Listed below are the density of states near the Fermi level and distance to the site's neighbours of 12 point defects in crystals that contain molybdenum. All values were calculated at the PBE level, with VASP 6.6.1 used throughout.

| crystal | crystal structure | defect | DOS within 0.4 eV of the Fermi level (states/eV per atom) | mean distance to neighbours (Å) |
|---|---|---|---|---|
| MoB2 | P6_3/mmc | 12.5% C | 0.417 | 1.708 |
| HfMoN2 | P-6m2 | 12.5% C | 0.543 | 2.215 |
| Ti3Mo5N8 | Pmm2 | 6.25% H | 0.387 | 2.217 |
| NiMoSi | half-Heusler | 12.5% Co | 1.037 | 2.408 |
| W2MoSi6 | C2/m | Al-doped, cell of 27 atoms | 0.171 | 2.652 |
| ScTaMo4 | F-43m | 6.25% W | 0.570 | 2.663 |
| NbMoS4 | – | 16.7% Bi, sheet | 0.371 | 2.694 |
| Mo | bcc | W-doped, cell of 32 atoms | 0.652 | 2.742 |
| WMoSi2Ge2 | Amm2 | 25% Hf | 0.257 | 2.744 |
| W5Mo2 | I4/mmm | 25% Nb | 0.479 | 2.771 |
| GaMo6As | Pm-3 | Sn-doped, cell of 32 atoms | 0.527 | 2.838 |
| TiNb2Mo5 | Cm | 20% Ta, −2.4% biaxial strain in the (001) plane | 0.797 | 2.949 |

The density of states near the Fermi level ranges from 0.171 states/eV per atom for Al-doped W2MoSi6 to 1.037 states/eV per atom for NiMoSi with 12.5% Co. The distance to the site's neighbours and the density of states near the Fermi level appear to be unrelated within this set. Averaged over the 3 crystals that contain tungsten, the density of states near the Fermi level is 0.302 states/eV per atom. For the remaining crystals, the average is 0.589 states/eV per atom.